Calculated lattice parameter a, lattice parameter b and density of crystals of space group P2/m that contain silicon

The following table gives the lattice parameter a, lattice parameter b and density of 7 crystals of space group P2/m that contain silicon. Every value in it was calculated with PBE in SIESTA.

| crystal | a (Å) | b (Å) | density (g/cm³) |
|---|---|---|---|
| ZrSi3O8 | 4.382 | 2.8479 | 4.5 |
| Mg4SiSnO8 | 5.199 | 3.0093 | 4.2 |
| Ti2CoRuSi8 | 6.392 | 3.6656 | 4.3 |
| CoNiRu2Si8 | 6.648 | 3.8313 | 5.3 |
| CoNi2RuSi8 | 6.777 | 3.8458 | 5.0 |
| CoPdRu2Si8 | 6.969 | 3.8587 | 5.5 |
| CoPd2RuSi8 | 6.994 | 3.9368 | 5.4 |

If we sort the table by lattice parameter a, ZrSi3O8 comes at one end with 4.382 Å and CoPd2RuSi8 at the other with 6.994 Å. Sorting the crystals by lattice parameter a gives exactly the same order as sorting them by lattice parameter b, without exception.